**A look at volume per atom and maximum atomic spin moment in crystals of two elements**

The table below lists the volume per atom and maximum atomic spin moment of 15 crystals of two elements, all calculated with optB86b-vdW in VASP.

| crystal | structure | volume per atom (Å³) | max. spin moment of an atom (μB) |
|---|---|---|---|
| LaNi5 | P6/mmm | 14.016 | 0.310 |
| AgRh | P4/mmm | 15.425 | 0.593 |
| Mn3Pt | Cu3Au type | 11.804 | 0.625 |
| ZnCo | WC type | 11.899 | 1.308 |
| CoCu | WC type | 11.167 | 1.591 |
| Co3Pt | Cu3Au type | 11.941 | 1.707 |
| CoAg | WC type | 14.105 | 1.754 |
| FeN | I4/mmm | 8.251 | 2.000 |
| ZnFe | CsCl type | 12.173 | 2.041 |
| CrN | rock salt | 8.698 | 2.208 |
| CoO | rock salt | 9.152 | 2.282 |
| Fe2Ni | Cmme | 11.029 | 2.392 |
| FePt3 | Cu3Au type | 14.679 | 3.204 |
| MnPd | P4/mmm | 14.244 | 3.653 |
| MnPd | CsCl type | 14.760 | 3.901 |

Looking at maximum atomic spin moment alone, MnPd (CsCl type) leads with 3.901 μB, and LaNi5 trails with 0.310 μB. No clear pattern links maximum atomic spin moment and volume per atom among these crystals. Among the 3 crystals that contain manganese, the mean maximum atomic spin moment is 2.726 μB. For all the others it is 1.782 μB.